The table lists minimum direct gap and mean nearest-neighbour distance for 13 crystals that contain indium. All values were calculated with PBEsol in VASP.

```
crystal      structure  minimum direct gap (eV)  mean nearest-neighbour distance (Å)
MgGa3InCdO8        R3m                     1.91                                2.023
ZnIn2S4         spinel                     1.40                                2.432
In5SbP4            I-4                     0.32                                2.572
In2BrN             R3m                     0.54                                2.509
RbInSe2           R-3m                     1.25                                2.937
Ga2InN3         P6_3mc                     0.55                                1.970
ScInN2          Pna2_1                     2.20                                2.107
AlGa2In2As5      I-4m2                     0.25                                2.513
NbInO4           P-4m2                     2.33                                2.019
Al3InS6             Cm                     1.41                                2.300
LaInO3            Pnma                     2.90                                2.206
CaInAsO         P6_3mc                     0.75                                2.290
InI3O9            P6_3                     3.21                                1.855
```

No crystal here exceeds RbInSe2 in mean nearest-neighbour distance, at 2.937 Å. None falls below InI3O9, at 1.855 Å. The trend is negative. A larger minimum direct gap usually comes with a smaller mean nearest-neighbour distance. Compare Al3InS6 with Ga2InN3. The minimum direct gap of Al3InS6 is larger, at 1.41 eV against 0.55 eV. The mean nearest-neighbour distance of Al3InS6 is larger, at 2.300 Å against 1.970 Å. This breaks the trend. One more case is RbInSe2 against In2BrN. For minimum direct gap, RbInSe2 has 1.25 eV and In2BrN has 0.54 eV. For mean nearest-neighbour distance, RbInSe2 has 2.937 Å and In2BrN has 2.509 Å. RbInSe2 thus combines the larger minimum direct gap with the larger mean nearest-neighbour distance. In2BrN and Ga2InN3 match closely in minimum direct gap (0.54 eV, 0.55 eV). They part clearly in mean nearest-neighbour distance (2.509 Å, 1.970 Å).